The values in the table were not taken from experiment but calculated with r2SCAN in the unnamed plane-wave code: they gave the maximum gap near the Fermi level and substitution energy of 18 zinc-doped crystals.

| crystal | crystal structure | defect | max. gap near the Fermi level (eV) | substitution energy (eV) |
|---|---|---|---|---|
| MgAl2O4 | spinel | Zn-doped, cell of 56 atoms | 5.32 | 6.4 |
| LiAlO2 | P4_12_12 | Zn-doped, cell of 32 atoms | 4.58 | 4.4 |
| Sc2AlGaO6 | R3 | Zn-doped, cell of 40 atoms | 4.53 | 3.2 |
| ScAlIn2O6 | R3 | Zn-doped, cell of 40 atoms | 3.11 | 6.1 |
| AlGaIn2O6 | P-6m2 | Zn-doped, cell of 30 atoms | 2.44 | 2.7 |
| MgGa2GeN4 | I-4 | Zn-doped, cell of 40 atoms | 2.19 | 2.6 |
| AlAgO2 | R-3m | Zn-doped, cell of 28 atoms | 1.94 | 5.6 |
| ScInCu2O4 | P-3m1 | Zn-doped, −1% biaxial strain in the (0001) plane, cell of 32 atoms | 1.52 | 1.1 |
| MgIn4HgS8 | F-43m | Zn-doped, cell of 56 atoms | 1.48 | -1.3 |
| Ga4AsP3 | Amm2 | Zn-doped, cell of 32 atoms | 1.47 | 0.9 |
| Ga3InP4 | Amm2 | Zn-doped, cell of 32 atoms | 1.47 | 0.5 |
| AlAgTe2 | I-42d | Zn-doped, cell of 32 atoms | 1.45 | 0.9 |
| PbTe | rock salt | Zn-doped, cell of 32 atoms | 1.04 | 0.6 |
| AlAgHg2S4 | I-42m | Zn-doped, cell of 40 atoms | 0.84 | -0.3 |
| Cd2TeSe | P3m1 | Zn-doped, cell of 32 atoms | 0.72 | -0.1 |
| InCuO2 | C2/m | Zn-doped, +0.75% biaxial strain in the (11-20) plane, cell of 36 atoms | 0.50 | -0.1 |
| InCuTe2 | I-42d | Zn-doped, cell of 32 atoms | 0.35 | 0.3 |
| Ge | P4_32_12 | Zn-doped, cell of 48 atoms | 0.30 | 1.3 |

As a rule, though not without exceptions, the crystals with the larger maximum gap near the Fermi level were also those with the higher substitution energy. One exception was Zn-doped MgIn4HgS8. Its maximum gap near the Fermi level of 1.48 eV was larger than the 0.30 eV of Zn-doped Ge, but its substitution energy of -1.3 eV was lower than the 1.3 eV of Zn-doped Ge. At one end of the range stood Zn-doped MgAl2O4, with a substitution energy of 6.4 eV, the highest substitution energy in the table. At the other end stood Zn-doped MgIn4HgS8, with -1.3 eV.